**Table of work function and surface energy for films with (110) faces**

Using GPAW with PBE, we computed the work function and surface energy of 10 films with (110) faces. The results are listed in the table.

| crystal | crystal structure | film | work function (eV) | surface energy (J/m²) |
|---|---|---|---|---|
| Al4CuPt(110) | Cmme | 8.9 Å | 4.472 | 1.10 |
| LiPd2Sn(110) | Heusler | 9.0 Å | 4.251 | 0.84 |
| Fe3Co(110) | Fm-3m | 6.0 Å | 4.794 | 2.43 |
| TiNiCu(110) | I4mm | 6.6 Å | 4.458 | 1.73 |
| TaC(110) | rock salt | 6.3 Å | 4.163 | 3.28 |
| TiVSi2Ge2(110) | F222 | 4.2 Å | 4.537 | 1.26 |
| Al3Co(110) | P4/mmm | 3.9 Å | 4.454 | 1.62 |
| NbO2(110) | I4_1/a | 6.9 Å | 3.761 | 0.78 |
| ZrHfCN(110) | P4/mmm | 9.2 Å | 2.986 | 1.46 |
| Al2Cu(110) | antifluorite | 10.2 Å | 4.512 | 1.22 |

The largest work function in the table was found for Fe3Co(110), at 4.794 eV, while the smallest work function was that of ZrHfCN(110), at 2.986 eV. Across the table, the surface energy did not follow the work function in any clear way.